Using GPAW 26.7.0, I obtained the density of states near the Fermi level and work function of 8 sheets that contain bismuth at the PBE+D3(BJ) level. These calculated values are listed in the table.

| crystal | form | DOS within 0.2 eV of the Fermi level (states/eV per atom) | work function (eV) |
|---|---|---|---|
| NbBiCl | 2 layers | 0.554 | 3.775 |
| Bi3N4 | turned 180°, N over N | 0.437 | 6.331 |
| PdBi2 | single layer | 0.400 | 3.620 |
| TaBiSe4 | 2 layers | 0.268 | 5.471 |
| In2BiSb | single layer | 0.236 | 4.437 |
| NiBBiN | 2 layers | 0.235 | 3.475 |
| TaBiSe2S2 | 2 layers | 0.231 | 5.546 |
| Sc2Bi2As3I3 | 2 layers | 0.161 | 4.982 |

Of the crystals in the table, Bi3N4 has the largest work function, 6.331 eV, and NiBBiN has the smallest, 3.475 eV. The work functions and densities of states near the Fermi level in the table do not vary together in any evident manner.